This file covers 13 crystals that contain potassium. Their volume per atom, band gap, effective electron mass and formation energy are results of calculations with r2SCAN in the unnamed code, not measured values.

| crystal | volume per atom (Å³) | band gap (eV) | electron mass (mₑ) | formation energy (eV/atom) |
|---|---|---|---|---|
| K3MoI6 (Fm-3m) | 45.318 | 2.1 | 0.589 | -1.22 |
| Rb2KBi (F-43m) | 43.299 | 0.7 | 0.103 | -0.49 |
| K5Sr2Sb3 (I4/mmm) | 41.774 | 1.0 | 0.203 | -0.79 |
| CsK3Na4Se4 (P-43m) | 34.304 | 2.3 | 0.308 | -1.18 |
| KIn2Cl3 (Immm) | 32.120 | 2.5 | 0.527 | -1.35 |
| K4Na4I3ClO2 (Amm2) | 29.778 | 1.9 | 0.366 | -1.53 |
| K7LiO4 (P-43m) | 20.085 | 2.3 | 0.427 | -1.15 |
| K4MoCO6 (C2) | 16.888 | 0.8 | 0.631 | -1.77 |
| KSbO3 (R-3) | 15.393 | 3.6 | 0.448 | -1.78 |
| KScZr2O6 (P4/mmm) | 13.490 | 2.0 | 0.941 | -3.12 |
| KNaNb2O6 (R3m) | 12.731 | 2.8 | 0.776 | -2.75 |
| KLiTa2O6 (Fm-3m) | 12.429 | 2.7 | 0.422 | -2.85 |
| KScTi2O6 (Amm2) | 11.842 | 2.9 | 2.977 | -3.17 |

The effective electron mass and the formation energy broadly move in opposite directions: where the effective electron mass is larger, the formation energy is usually lower. One case that departs from this is K3MoI6, whose effective electron mass of 0.589 mₑ exceeds the 0.422 mₑ of KLiTa2O6, while its formation energy of -1.22 eV/atom is higher than the -2.85 eV/atom of KLiTa2O6. KScTi2O6 shows the largest effective electron mass in the set, 2.977 mₑ, while Rb2KBi shows the smallest, 0.103 mₑ.